The table below lists the layer spacing and work function of 15 sheets that contain titanium, all calculated at the rev-vdW-DF2 level with VASP.

| crystal | form | layer spacing (Å) | work function (eV) |
|---|---|---|---|
| TiCrS4 | 2 layers | 5.6308 | 6.145 |
| TiCl3 | 2 layers | 5.8729 | 5.366 |
| HfTiSe2S2 | 2 layers | 5.9808 | 5.667 |
| TiSe2 | 2 layers | 6.0480 | 5.576 |
| Zr2TiSe6 | 2 layers | 6.1023 | 5.557 |
| TiSn2Se6 | 2 layers | 6.1076 | 5.907 |
| Zr2HfTiSe8 | 2 layers | 6.1201 | 5.553 |
| Zr2TiWSe8 | 2 layers | 6.1259 | 5.288 |
| Hf2TiSe6 | 2 layers | 6.1274 | 5.507 |
| TiTe2 | 3 layers | 6.6004 | 5.091 |
| ZrTiTe4 | 2 layers | 6.6438 | 5.109 |
| TiCrTe4 | 2 layers | 6.6557 | 5.133 |
| TiClO | 2 layers | 7.5779 | 5.387 |
| TiBrO | 2 layers | 7.9652 | 5.072 |
| Ti2PTe2 | turned 180°, Te over P | 9.6199 | 5.150 |

Of the crystals in the table, Ti2PTe2 has the largest layer spacing, at 9.6199 Å, and TiCrS4 the smallest, at 5.6308 Å. Taken as a whole, the table shows the layer spacing decreasing as the work function increases, albeit not in every case. The tendency does not hold for TiSn2Se6 and TiCl3. Although the work function of TiSn2Se6 is larger (5.907 eV as against 5.366 eV), its layer spacing of 6.1076 Å is larger than the 5.8729 Å of TiCl3.